Computed distance to the site's neighbours and change in volume per atom for point defects in crystals that contain aluminium

Values for distance to the site's neighbours and change in volume per atom of 10 point defects in crystals that contain aluminium come from PET-OMat-S calculations run in UPET 0.3.1.

```
crystal	crystal structure	defect	mean distance to neighbours (Å)	change in volume (%)
Ti3Ta3Al2C4	P-3m1	25% Ga	2.976	-0.18
Al	fcc	6.25% Ta	2.844	0.96
Al3Rh	Cu3Au type	Ga-doped, cell of 32 atoms	2.753	0.17
AlCuS2	I-42d	I-doped, cell of 32 atoms	2.751	2.77
AlGa2In2P5	I-4m2	Ge-doped, cell of 50 atoms	2.569	0.62
AlIn2P3	P3m1	12.5% Hg	2.555	-0.09
Al8Sb3As3P2	P3m1	16.7% Ge	2.544	0.17
V3Al3C4O4	Pm	12.5% F	2.053	0.36
Al2O3	C2/m	16.7% N	1.863	2.69
GaAl3N4	P3m1	Si-doped, cell of 32 atoms	1.794	-1.76
```

I-doped AlCuS2 has the largest change in volume per atom (2.77 %), Si-doped GaAl3N4 the smallest (-1.76 %). Here the distance to the site's neighbours and the change in volume per atom look unrelated.